Using VASP 6.6.1 with r2SCAN, the volume per atom, Poisson's ratio, elastic constant C12 and elastic constant C11 were calculated for 6 crystals of space group Pm-3m, and the table below gives the values.

```
crystal	volume per atom (Å³)	Poisson's ratio	C12 (GPa)	C11 (GPa)
EuB6	10.22	0.2075	10	456.95
NbO	12.50	0.2456	108	563.70
Zr3TaC4	12.51	0.2007	122	526.25
LaY3Se4	25.09	0.3221	22	201.12
Sb	29.39	0.3122	19	153.35
Bi	34.33	0.3251	11	130.39
```

Bi has the largest volume per atom in the table, 34.33 Å³, and EuB6 the smallest volume per atom, 10.22 Å³. On the whole, a higher elastic constant C11 goes with a smaller volume per atom in this table. Against this trend, NbO has a higher elastic constant C11 than EuB6 (563.70 GPa and 456.95 GPa), but a volume per atom that is larger, 12.50 Å³ as opposed to 10.22 Å³.